Below you will find 10 films with (001) faces. Their electron affinity and ionisation energy were computed with PBEsol in SIESTA 5.4.2. The crystal structures had been relaxed with r2SCAN before these calculations.

| crystal | crystal structure | film | electron affinity (eV) | ionisation energy (eV) |
|---|---|---|---|---|
| Ta2O5(001) | C2/c | 8.1 Å | 5.099 | 8.1 |
| AgReO4(001) | I4_1/a | 11.3 Å | 5.082 | 7.1 |
| TaInO4(001) | P2/c | 10.3 Å | 4.002 | 6.6 |
| Cu2S(001) | P4_32_12 | 7.8 Å | 3.628 | 4.7 |
| YWN3(001) | C2/c | 5.8 Å | 3.418 | 5.1 |
| ZnSb(001) | Pbca | 4.0 Å | 3.290 | 4.4 |
| Sc2AlN3(001) | I4/mmm | 13.1 Å | 2.803 | 2.9 |
| MgZnO2(001) | I4_1/amd | 10.6 Å | 2.755 | 4.4 |
| NaSb(001) | P2_1/c | 16.4 Å | 2.466 | 3.2 |
| MgH2(001) | rutile | 13.5 Å | 2.004 | 5.2 |

Among these crystals, Ta2O5(001) has the highest ionisation energy (8.1 eV) and Sc2AlN3(001) the lowest (2.9 eV). Crystals with a larger electron affinity tend to have a higher ionisation energy as well, though not in every case. An example that breaks the pattern: ZnSb(001) (electron affinity 3.290 eV, ionisation energy 4.4 eV) and MgH2(001) (electron affinity 2.004 eV, ionisation energy 5.2 eV). Although the electron affinity of ZnSb(001) is larger, its ionisation energy is lower. The 4 crystals that contain oxygen have a mean ionisation energy of 6.5 eV. For the others the mean is 4.2 eV.